## Results for films with (11-20) faces: density of states near the Fermi level and work function

The table lists density of states near the Fermi level and work function for 13 films with (11-20) faces, calculated with SCAN in GPAW. The geometries come from an earlier PBEsol relaxation.

```
crystal             crystal structure                    film  DOS within 0.2 eV of the Fermi level (states/eV per atom)  work function (eV)
AlB2(11-20)                         –  8 Å, Al at the surface                                                      0.167               4.890
Mg2Al3B10(11-20)                    –  8 Å, Mg at the surface                                                      0.194               4.295
Al3W2B10(11-20)                     –   8 Å, W at the surface                                                      0.227               5.244
BeGeAs2(11-20)                    R3m                   5.7 Å                                                      0.251               5.487
TaP(11-20)                    WC type                  16.4 Å                                                      0.302               4.183
GaInTe2(11-20)                   R-3m                   8.4 Å                                                      0.351               4.721
CaLiAl4Si4(11-20)                   –  8 Å, Li at the surface                                                      0.410               4.962
Hf2Ti3W5C10(11-20)                  –  8 Å, Hf at the surface                                                      0.433               4.055
TiWC2(11-20)                        –  8 Å, Ti at the surface                                                      0.456               4.133
CaYAl4Si4(11-20)                    –   8 Å, Y at the surface                                                      0.473               4.008
V2AlC(11-20)                 P6_3/mmc                   7.2 Å                                                      0.616               3.831
Ti2SiGe(11-20)                  P-6m2                   7.0 Å                                                      0.971               3.463
IrMo(11-20)                   WC type                   6.9 Å                                                      1.026               4.407
```

Broadly, a crystal with a higher density of states near the Fermi level has a smaller work function. An exception: CaLiAl4Si4(11-20) has the higher density of states near the Fermi level (0.410 states/eV per atom against 0.194 states/eV per atom for Mg2Al3B10(11-20)) but a larger work function (4.962 eV against 4.295 eV).